This table contains 8 crystals of three elements. Their densities of states near the Fermi level were not taken from experiment but calculated with WC in FLEUR. Prior to these calculations, all structures were relaxed with r2SCAN. The mean atomic mass is not a calculated result but follows directly from the chemical formula.

| crystal | DOS within 0.2 eV of the Fermi level (states/eV per atom) | mean atomic mass (u) |
|---|---|---|
| In4NiPd (P4/mmm) | 0.433 | 104.07 |
| HfTi5Sn4 (P4/m) | 0.926 | 89.27 |
| TaVC (P3m1) | 0.389 | 81.30 |
| HfTi5Ga4 (P4/m) | 1.119 | 69.67 |
| Ti2PtSi2 (P4/mbm) | 0.626 | 69.40 |
| MoSiGe (Fdd2) | 0.284 | 65.55 |
| Zr2NbN3 (P-3m1) | 0.363 | 52.90 |
| Al6CuRu2 (C2/m) | 0.208 | 47.51 |

The density of states near the Fermi level ranges from 0.208 states/eV per atom for Al6CuRu2 to 1.119 states/eV per atom for HfTi5Ga4. In general, a higher density of states near the Fermi level goes with a higher mean atomic mass in this table, although the relation does not hold for every pair. Against this tendency, the mean atomic mass of HfTi5Ga4 (69.67 u) is lower than that of In4NiPd (104.07 u), even though the density of states near the Fermi level of HfTi5Ga4 (1.119 states/eV per atom) is higher than that of In4NiPd (0.433 states/eV per atom). Another exception is given by Ti2PtSi2 and TaVC. Although the density of states near the Fermi level of Ti2PtSi2 is higher than that of TaVC (0.626 states/eV per atom against 0.389 states/eV per atom), the mean atomic mass of Ti2PtSi2 is lower (69.40 u against 81.30 u). Of the crystals listed, 3 contain titanium. Their mean density of states near the Fermi level is 0.890 states/eV per atom, against 0.335 states/eV per atom for the remaining entries.